## Minimum direct gap, density and volume per atom of crystals of space group C2/m

Listed below are the minimum direct gap, density and volume per atom of 6 crystals of space group C2/m, as calculated with PBE in CP2K.

```
crystal	minimum direct gap (eV)	density (g/cm³)	volume per atom (Å³)
Si5Ge	0.8	2.82	20.904
SiGe	0.6	3.79	22.046
Y2Ge2O7	3.9	4.52	14.515
Y2Hf2O7	4.6	5.97	16.344
Ba2BiSbO6	2.1	6.98	16.698
Hf3SiO8	2.8	8.45	11.320
```

Of all entries, Hf3SiO8 has the highest density (8.45 g/cm³) and Si5Ge the lowest (2.82 g/cm³). Across the table, a lower density is mostly found in crystals whose volume per atom is larger.

Not every pair follows this. Ba2BiSbO6 has a larger volume per atom than Y2Ge2O7, 16.698 Å³ against 14.515 Å³, yet its density is higher: 6.98 g/cm³ against 4.52 g/cm³. Heavier atoms make Ba2BiSbO6 denser than Y2Ge2O7, despite its larger volume per atom. The mean atomic mass is 70.1 u for Ba2BiSbO6 and 39.6 u for Y2Ge2O7. Averaged over the 3 crystals that contain germanium, the density is 3.71 g/cm³, against 7.13 g/cm³ for the rest.